Minimum direct gap and volume per atom of crystals that contain selenium

Below are 8 crystals that contain selenium. For each one the table gives the minimum direct gap and volume per atom, as calculated with PBE in GPAW. With PBE, expect volumes a bit above the measured values and densities a bit below.

| crystal | minimum direct gap (eV) | volume per atom (Å³) |
|---|---|---|
| CaSeO4 (I4_1/a) | 3.392 | 12.98 |
| GeSe2O6 (P2_1/c) | 3.671 | 14.82 |
| Al2Se3 (R-3c) | 1.149 | 21.06 |
| Ga2In2SeS3 (Pm) | 1.655 | 24.86 |
| MgPbSe2 (R-3m) | 0.896 | 25.34 |
| Cd8SeS7 (P3m1) | 0.676 | 26.32 |
| ZnIn2Se4 (I-42m) | 0.845 | 28.31 |
| Sr3SnSe (P3m1) | 0.636 | 40.64 |

In most cases, the crystals with a larger minimum direct gap show a smaller volume per atom. Counterexample: GeSe2O6, minimum direct gap 3.671 eV, volume per atom 14.82 Å³, against CaSeO4, minimum direct gap 3.392 eV, volume per atom 12.98 Å³. The minimum direct gap is larger for GeSe2O6, the volume per atom larger.